Calculated work function and density of states near the Fermi level of films with (001) faces that contain ruthenium

We ran PBE calculations in GPAW for 10 films with (001) faces that contain ruthenium and report their work function and density of states near the Fermi level in the following table. The relaxation of the structures was carried out with PBEsol, before the calculations reported here.

```
crystal	crystal structure	film	work function (eV)	DOS within 0.2 eV of the Fermi level (states/eV per atom)
Ru(001)	–	9 Å, Ru at the surface	4.84	1.5
Ir2Ru3(001)	–	9 Å, Ir at the surface	5.39	1.3
Ni2Ru3(001)	–	9 Å, Ni at the surface	4.71	1.3
RuWMo(001)	–	13 Å, Ru at the surface	4.59	1.2
Pt2Ru3(001)	–	9 Å, Pt at the surface	5.34	1.1
Co2NiRuSi4(001)	–	9 Å, Ni at the surface	4.62	0.7
Co2PtRuSi4(001)	–	9 Å, Pt at the surface	4.76	0.7
Co2IrRuSi4(001)	–	9 Å, Ir at the surface	4.67	0.6
CoRuSi2(001)	–	9 Å, Ru at the surface	4.46	0.5
TiRuGe(001)	P4/nmm	18.2 Å	3.85	0.4
```

The density of states near the Fermi level ranges from 0.4 states/eV per atom for TiRuGe(001) to 1.5 states/eV per atom for Ru(001). In most cases, the crystal with the larger work function also has the higher density of states near the Fermi level. Compare Pt2Ru3(001) and Ni2Ru3(001): Pt2Ru3(001) has a larger work function, 5.34 eV against 4.71 eV, and still its density of states near the Fermi level of 1.1 states/eV per atom is lower than the 1.3 states/eV per atom of Ni2Ru3(001). Co2PtRuSi4(001) and RuWMo(001) are another exception. Co2PtRuSi4(001) has the larger work function (4.76 eV against 4.59 eV), yet its density of states near the Fermi level is lower than that of RuWMo(001) (0.7 states/eV per atom against 1.2 states/eV per atom).